For each of 9 crystals of space group Cm, the table gives the minimum optical phonon frequency and Poisson's ratio, computed with MACE-MPA-0 using the MACE code.

```
crystal,min. optical phonon at Γ (cm⁻¹),Poisson's ratio
SiPb2C,29,0.33
Zn5FeO6,80,0.38
MgZnGe2O6,92,0.29
ZrHfN2O,57,0.33
LaLuY2O6,69,0.31
Zn2CdHgS4,35,0.34
Si13Ge,99,0.26
Y2TaAsO8,92,0.29
Zn2CdTe2S,47,0.31
```

A higher minimum optical phonon frequency tends to go with a lower Poisson's ratio in this table. One pair that breaks the pattern is Zn5FeO6 and Zn2CdTe2S. Although Zn5FeO6 has a higher minimum optical phonon frequency (80 cm⁻¹, compared with 47 cm⁻¹ for Zn2CdTe2S), its Poisson's ratio is higher (0.38, compared with 0.31). For Poisson's ratio, Zn5FeO6 sits at the upper end of the table with 0.38 and Si13Ge at the lower end with 0.26.

It is worth remembering that such calculations say nothing about whether every one of these crystals can be synthesised. Some are known only as predictions.